This file covers 11 crystals of space group I4mm. Their electronic permittivity, static permittivity and minimum direct gap are results of calculations with PBEsol in VASP 6.6.1, not measured values.

\begin{tabular}{lrrr}
\hline
crystal & electronic relative permittivity & static relative permittivity & minimum direct gap (eV) \\
\hline
KNa2LiO2 & 3.2 & 21 & 1.870 \\
KNa2CuO2 & 3.4 & 9 & 1.875 \\
BaSrTiO4 & 5.2 & 169 & 2.047 \\
Cs2SnBrCl5 & 3.1 & 6 & 2.189 \\
KNa2AgO2 & 3.5 & 9 & 2.257 \\
KNa2AuO2 & 3.4 & 8 & 2.293 \\
LaAlPbO4 & 6.0 & 48 & 2.334 \\
BaLaAlO4 & 4.6 & 27 & 2.786 \\
SrLaAlO4 & 4.4 & 21 & 3.220 \\
CaLaAlO4 & 4.3 & 23 & 3.371 \\
SrLaGaO4 & 4.5 & 32 & 3.493 \\
\hline
\end{tabular}

Across the table, the electronic permittivity mostly rises with the static permittivity, though not in every case. One case that departs from this is KNa2LiO2, whose static permittivity of 21 exceeds the 9 of KNa2AgO2, while its electronic permittivity of 3.2 is lower than the 3.5 of KNa2AgO2. The electronic permittivity ranges from 3.1 for Cs2SnBrCl5 to 6.0 for LaAlPbO4. The mean electronic permittivity is 3.4 for the 4 crystals that contain sodium and 4.6 for the rest of the table. For KNa2CuO2 3.4, KNa2AgO2 3.5, KNa2AuO2 3.4, where one element descends its group, the electronic permittivity follows no single direction.